Log entry: maximum shift of a host atom and defect formation energy of hydrogen interstitials

The table holds 11 hydrogen interstitials with their maximum shift of a host atom and defect formation energy, all calculated with SevenNet-l3i5+D3(BJ) using SevenNet 0.13.0.

| crystal | crystal structure | defect | max. shift of a host atom (Å) | defect formation energy (eV) |
|---|---|---|---|---|
| Al2O3 | R-3c | H interstitial, cell of 41 atoms | 0.05 | 3.308 |
| WS2 | P6_3/mmc | H interstitial, cell of 25 atoms | 0.21 | 2.662 |
| LaSc2GaO6 | R3 | H interstitial, cell of 41 atoms | 0.22 | 1.018 |
| Ge3Sn | P3m1 | H interstitial, cell of 33 atoms | 0.40 | 0.742 |
| InHO2 | Pmn2_1 | H interstitial, cell of 33 atoms | 0.37 | 0.621 |
| Rh2O3 | R-3c | H interstitial, cell of 41 atoms | 0.17 | 0.341 |
| TiSnS4 | P-3m1 | H interstitial, −1.2% biaxial strain in the (0001) plane, cell of 25 atoms | 0.12 | 0.162 |
| GeSnO4 | P2/c | H interstitial, cell of 25 atoms | 0.19 | 0.853 |
| InAs | wurtzite | H interstitial, cell of 37 atoms | 0.42 | 1.093 |
| BN | wurtzite | H interstitial, +2.4% biaxial strain in the (0001) plane, cell of 49 atoms | 0.43 | 1.472 |
| MoSeS | P-6m2 | H interstitial, cell of 25 atoms | 0.06 | 1.794 |

I checked whether the maximum shift of a host atom tracks the defect formation energy, and in this set it does not in any clear way. Taking only the 3 crystals that contain tin, I get a mean defect formation energy of 0.586 eV. The others give 1.539 eV. Defect energies are for neutral defects, with atoms exchanged with the pure elements.